Calculated elastic constant C44, Debye temperature, density and elastic constant C33 of crystals that contain titanium

This table covers 16 crystals that contain titanium. Their elastic constant C44, Debye temperature, density and elastic constant C33 were calculated with r2SCAN using VASP.

| crystal | structure | C44 (GPa) | elastic Debye temperature (K) | density (g/cm³) | C33 (GPa) |
|---|---|---|---|---|---|
| TiNbB4 | P6/mmm | 254.2 | 1041.0 | 5.7 | 466.42 |
| Ti3AlC2 | P6_3/mmc | 130.9 | 803.4 | 4.2 | 319.75 |
| TiAl | P4/mmm | 124.4 | 588.9 | 3.9 | 185.84 |
| TiGa | P4/mmm | 116.8 | 469.0 | 6.3 | 205.62 |
| Ba2TiSnO6 | P4mm | 107.4 | 536.0 | 6.5 | 207.11 |
| Ba2HfTiO6 | P4mm | 106.4 | 522.2 | 7.2 | 237.71 |
| TiS | I4_1md | 102.2 | 660.8 | 4.5 | 255.72 |
| Ba2ZrTiO6 | P4mm | 98.2 | 547.5 | 6.0 | 219.86 |
| MgTiN2 | I-42d | 95.0 | 634.5 | 3.3 | 195.81 |
| ZrTiPb2O6 | P4/mmm | 83.6 | 477.7 | 8.1 | 326.51 |
| Ba2TiPbO6 | P4mm | 79.8 | 446.5 | 7.1 | 164.18 |
| TiCdN2 | I-42d | 68.0 | 413.1 | 5.6 | 180.67 |
| PbTiO3 | P4mm | 59.0 | 327.7 | 7.8 | 41.63 |
| TiSnO3 | P4mm | 25.0 | 377.6 | 5.4 | 58.64 |
| TiPbBi2O6 | R3 | 20.4 | 163.0 | 8.5 | 68.64 |
| TiO2 | P6_222 | 4.9 | 285.5 | 2.2 | 113.98 |

TiNbB4 shows the highest elastic constant C44 in the table (254.2 GPa), while TiO2 shows the lowest (4.9 GPa). The Debye temperature and the elastic constant C44 mostly rise together in this table. Compared with TiGa, MgTiN2 has a higher Debye temperature, 634.5 K against 469.0 K. Even so, its elastic constant C44 of 95.0 GPa is lower than that of TiGa, 116.8 GPa. Averaged over the 9 crystals that contain oxygen, the elastic constant C44 is 65.0 GPa, against 127.4 GPa for the rest.